# Table of lattice parameter a and density for crystals of space group Amm2 that contain aluminium

Using SIESTA with PW91, we calculated the lattice parameter a and density of 7 crystals of space group Amm2 that contain aluminium. Here are the numbers. The mean atomic mass in the table comes straight from the formula, not from the calculations.

```
crystal     a (Å)  density (g/cm³)  mean atomic mass (u)
TiNbAl4      3.80             4.18                  41.5
TiAl4Mo      3.73             4.42                  42.0
TiTaAl4      3.79             5.67                  56.1
TiAl4W       3.74             5.96                  56.6
Al2Ga2Sb3P   4.29             4.37                  73.7
AlIn3BiAs3   4.41             5.44                 100.6
AlInBi2      5.53             7.98                 139.9
```

The lattice parameter a is largest for AlInBi2 (5.53 Å) and smallest for TiAl4Mo (3.73 Å). Crystals with a higher mean atomic mass tend to have a larger lattice parameter a as well, though not in every case. One exception is TiAl4W compared with TiNbAl4: TiAl4W has the higher mean atomic mass of the two (56.6 u against 41.5 u), yet its lattice parameter a is smaller (3.74 Å against 3.80 Å). On average, the lattice parameter a is 3.77 Å for the 4 crystals that contain titanium and 4.74 Å for all others.